We calculated the density and effective hole mass of 7 crystals of space group Pmc2_1 with r2SCAN, using VASP 6.6.1, and collected the results in the table below.

| crystal | density (g/cm³) | hole mass (mₑ) |
|---|---|---|
| HgSnH2O4 | 7.214 | 2.4 |
| WSnO5 | 5.786 | 4.8 |
| Cs2Pb2I3Br3 | 5.035 | 1.2 |
| SrMgC2O6 | 3.441 | 2.4 |
| GaAlP2 | 3.232 | 0.4 |
| LiTeH | 3.189 | 0.6 |
| B2PN | 3.186 | 0.3 |

The largest effective hole mass in the table belongs to WSnO5 (4.8 mₑ), and the smallest to B2PN (0.3 mₑ). Crystals with a higher density tend to have a larger effective hole mass as well, though not in every case. One exception is HgSnH2O4 compared with WSnO5: HgSnH2O4 has the higher density of the two (7.214 g/cm³ against 5.786 g/cm³), yet its effective hole mass is smaller (2.4 mₑ against 4.8 mₑ).